## Table of phonon-limited resistivity at 300 K, electron–phonon coupling constant, volume per atom and electron mean free path at 300 K for crystals of space group P2_13

Here you find 7 crystals of space group P2_13. For each of them, the phonon-limited resistivity at 300 K, electron–phonon coupling constant, volume per atom and electron mean free path at 300 K were calculated with PBEsol in the unnamed code, and the table shows the results.

```
crystal  resistivity from phonons at 300 K (μΩ cm)  electron–phonon coupling λ  volume per atom (Å³)  electron mean free path at 300 K (nm)
AlNi                                            21                        0.16                  12.0                                     13
VGe                                             27                        0.29                  14.0                                      6
AlPt                                            25                        0.16                  14.4                                     18
MoGe                                            79                        0.87                  15.1                                      2
TaGe                                            20                        0.31                  16.4                                      8
NbGe                                            32                        0.39                  16.6                                      6
AlPd                                            14                        0.20                  14.3                                     15
```

The volume per atom ranges from 12.0 Å³ for AlNi to 16.6 Å³ for NbGe. If you compare the electron–phonon coupling constant and the volume per atom column, you will see that a larger electron–phonon coupling constant mostly goes with a larger volume per atom. VGe and AlPt go against this tendency. The electron–phonon coupling constant is 0.29 for VGe and 0.16 for AlPt, so it is larger for VGe, but the volume per atom of VGe is smaller: 14.0 Å³ compared with 14.4 Å³. If you split the table into the 4 crystals that contain germanium and the rest, the mean volume per atom is 15.5 Å³ for the first group and 13.6 Å³ for the second.